Calculated values: mean nearest-neighbour distance and work function of films with (10-10) faces

The table lists the mean nearest-neighbour distance and work function of 11 films with (10-10) faces, calculated with PBE in the unnamed code.

```
crystal         crystal structure                     film  mean nearest-neighbour distance (Å)  work function (eV)
TaNb2N3(10-10)                  –    7 Å, N at the surface                                 2.15                4.18
HfNbAlC(10-10)              P-3m1                    5.5 Å                                 2.32                4.24
AlNi(10-10)                  R-3m                    3.9 Å                                 2.40                4.45
Hf2InC(10-10)            P6_3/mmc                    5.8 Å                                 2.45                4.17
HfOs2(10-10)             P6_3/mmc                    9.0 Å                                 2.64                4.15
Os(10-10)                     hcp                   11.9 Å                                 2.67                5.10
PtSb2(10-10)                P-3m1                   13.8 Å                                 2.67                4.50
PtBi2(10-10)                 P31m                    5.8 Å                                 2.72                4.22
HfAl2(10-10)             P6_3/mmc                    9.1 Å                                 2.73                3.88
Pd(10-10)                       –  14 Å, Pd at the surface                                 2.73                5.20
BaCu(10-10)              P6_3/mmc                    3.9 Å                                 2.74                2.65
```

In these crystals, the work function and the mean nearest-neighbour distance do not appear to be related in any clear way. TaNb2N3(10-10) and PtBi2(10-10) have nearly the same work function (4.18 eV and 4.22 eV) but clearly different values of the mean nearest-neighbour distance, at 2.15 Å and 2.72 Å.